Below are 9 crystals of two elements with their formation energy and density. The values were calculated with PET-OMat-S, using UPET 0.3.1. The mean atomic mass in the table is not a calculated result. It follows from the formula.

| crystal | structure | formation energy (eV/atom) | density (g/cm³) | mean atomic mass (u) |
|---|---|---|---|---|
| PdPt2 | P-3m1 | −0.030 | 17.779 | 165.53 |
| Ta2Ir | I4/mcm | −0.427 | 17.376 | 184.71 |
| Ni3Pt | Cu3Au type | −0.073 | 12.723 | 92.79 |
| Mn2Pt | Immm | −0.167 | 11.756 | 101.65 |
| RuSe4 | C2/m | −0.165 | 6.450 | 83.39 |
| CrSe | wurtzite | −0.166 | 4.428 | 65.48 |
| Si2Ge3 | Cm | 0.017 | 4.082 | 54.81 |
| Mg3Zn | Cu3Au type | −0.025 | 2.837 | 34.57 |
| Na3In | Fm-3m | −0.067 | 2.527 | 45.95 |

- On the whole, the density is higher where the mean atomic mass is higher.
- An exception is Ta2Ir: its mean atomic mass is higher than that of PdPt2 (184.71 u against 165.53 u), yet its density is lower (17.376 g/cm³ against 17.779 g/cm³).
- The density is mean atomic mass over volume per atom. In u and Å³, the factor 1.6605 turns this into g/cm³.
- The density ranges from 2.527 g/cm³ for Na3In to 17.779 g/cm³ for PdPt2.